# Calculated density and volume per atom of crystals that contain germanium

This page collects calculated density and volume per atom for 11 crystals that contain germanium. The calculations used PET-OMAD-S as implemented in UPET. Mean atomic masses come directly from the formulas, not from the calculations.

| crystal | density (g/cm³) | mean atomic mass (u) | volume per atom (Å³) |
|---|---|---|---|
| W3MoSi7Ge (I4mm) | 9.4 | 76.4 | 13.5 |
| Ge5As3 (P4/mmm) | 6.4 | 73.5 | 19.1 |
| ZrCo6Ge6 (P6/mmm) | 8.8 | 67.7 | 12.7 |
| NbNiSi2Ge2 (C2) | 6.8 | 58.8 | 14.5 |
| Ni8Si3Ge (Pm) | 8.0 | 52.2 | 10.8 |
| Si5Ge3 (R3m) | 3.6 | 44.8 | 20.9 |
| ZrSi3Ge2C2 (R3m) | 4.8 | 43.1 | 14.9 |
| Zr2TiGeO8 (Cm) | 4.6 | 35.9 | 13.1 |
| Si2GeC (Ama2) | 3.8 | 35.2 | 15.3 |
| GeO2 (Fd-3m) | 2.8 | 34.9 | 20.9 |
| Si3GeO8 (P-4) | 2.6 | 23.7 | 15.3 |

Crystals with a larger volume per atom mostly have a lower density. W3MoSi7Ge goes against this tendency. Its volume per atom is larger than that of Ni8Si3Ge (13.5 Å³ against 10.8 Å³), yet its density is higher (9.4 g/cm³ against 8.0 g/cm³). W3MoSi7Ge has the larger volume per atom but still the higher density. The reason is its mean atomic mass of 76.4 u, against 52.2 u for Ni8Si3Ge. Density is mass over volume, and here the mass difference dominates.